For 16 crystals of four elements, we calculated densities with PET-OMat-S as implemented in UPET, and the results are collected below. Unlike the other columns, the mean atomic mass needs no calculation, since the formula fixes it.

```
crystal,structure,mean atomic mass (u),density (g/cm³)
Ca2Hf2SnCl5,Immm,73.3,5.0
TiCr3Al2C2,P3m1,35.2,5.0
CoH2SeO5,C2/c,24.4,3.6
Mn3FeNi3Pt,P-4m2,74.0,10.0
Sr2SnSbP2,P4mm,79.6,4.5
Al6Co2Ni3Cu,Pmm2,43.3,6.0
GaInSbAs,P3m1,95.3,5.3
AlGa2InAs4,Pm,72.6,4.8
Ag2SiPbO4,P-6m2,64.4,6.6
ZrHfNi4Si4,Cmmm,61.7,7.5
Zn2GaIn3O8,R-3m,48.1,6.3
Sc3Al2GaN6,C2/m,28.5,4.6
La4ZnHgSe8,I-4,103.8,5.3
AlNiCuRh,Pmm2,63.0,8.3
GaIn4As4P,R3m,86.0,5.1
Al2In3As4N,R3m,71.2,4.9
```

In this table, the density and the mean atomic mass show no clear relation to each other. Among the crystals that contain nickel, 4 in number, the mean density is 8.0 g/cm³. For the other crystals it is 5.1 g/cm³. Of all entries, Mn3FeNi3Pt has the highest density, at 10.0 g/cm³, and CoH2SeO5 the lowest, at 3.6 g/cm³.